# Point defects in crystals that contain arsenic compared by change in volume per atom and distance to the site's neighbours

We calculate the change in volume per atom and distance to the site's neighbours of 11 point defects in crystals that contain arsenic with SevenNet-l3i5 in SevenNet and collect the values in the table below.

| crystal | crystal structure | defect | change in volume (%) | mean distance to neighbours (Å) |
|---|---|---|---|---|
| Cu8SbAs3 | Amm2 | Sn-doped, cell of 24 atoms | 1.722 | 2.74 |
| Al3InAs4 | I4/mmm | Cd-doped, cell of 32 atoms | 4.895 | 2.91 |
| Ga2InSb2As | P3m1 | P-doped, cell of 24 atoms | -1.311 | 2.53 |
| BaCu4As2 | R-3m | S-doped, cell of 28 atoms | -0.446 | 2.75 |
| NaZnAs | P4/nmm | Ga-doped, cell of 24 atoms | 1.316 | 2.60 |
| In3SbAsP | P3m1 | Pb-doped, cell of 24 atoms | 1.205 | 2.89 |
| In3As2N | P3m1 | C-doped, cell of 24 atoms | -0.706 | 2.30 |
| In2AsN | Pmn2_1 | 12.5% S, +2.4% biaxial strain in the (001) plane | -0.416 | 2.64 |
| Al2InSbAs2 | Imm2 | Pb-doped, cell of 30 atoms | 2.525 | 2.87 |
| B3BiSbAs | P3m1 | Si-doped, cell of 24 atoms | -0.446 | 2.16 |
| CuAsS | Pnma | P-doped, cell of 24 atoms | 0.006 | 2.28 |

Crystals with a larger change in volume per atom mostly have a larger distance to the site's neighbours as well. Ga-doped NaZnAs breaks the pattern relative to S-doped BaCu4As2. Its change in volume per atom is larger (1.316 % against -0.446 %), and still its distance to the site's neighbours is smaller (2.60 Å against 2.75 Å). Of all entries, Cd-doped Al3InAs4 reaches the largest distance to the site's neighbours (2.91 Å), while Si-doped B3BiSbAs stays at the smallest (2.16 Å).